### Crystals that contain titanium: mean nearest-neighbour distance, density of states near the Fermi level and density

Here we compare mean nearest-neighbour distance, density of states near the Fermi level and density for 7 crystals that contain titanium. The values come from calculations with GFN1-xTB, run in tblite. One column is different. The mean atomic mass comes from the formula, not from the calculations.

\begin{tabular}{lrrrr}
\hline
crystal & mean atomic mass (u) & mean nearest-neighbour distance (Å) & DOS within 0.2 eV of the Fermi level (states/eV per atom) & density (g/cm³) \\
\hline
TiS (WC type) & 40 & 2.5401 & 2.1 & 4.221 \\
Ti2O (CdI2 type) & 37 & 2.1616 & 2.0 & 4.938 \\
Ti4O5 (I4/m) & 30 & 2.0421 & 1.9 & 5.032 \\
TiS2 (fluorite) & 37 & 2.5516 & 1.4 & 3.635 \\
Ti2SeS (Imm2) & 52 & 2.5752 & 2.7 & 5.120 \\
Ti2S (P6\_3/mmc) & 43 & 2.5221 & 2.9 & 4.222 \\
TiO (Pm-3m) & 32 & 2.0230 & 2.0 & 4.803 \\
\hline
\end{tabular}

As a rule, a higher mean atomic mass goes with a larger mean nearest-neighbour distance. Some crystals may not follow it. One exception is Ti2S compared with TiS2. The mean atomic mass of Ti2S is higher (43 u against 37 u). Its mean nearest-neighbour distance, 2.5221 Å, is still smaller than the 2.5516 Å of TiS2.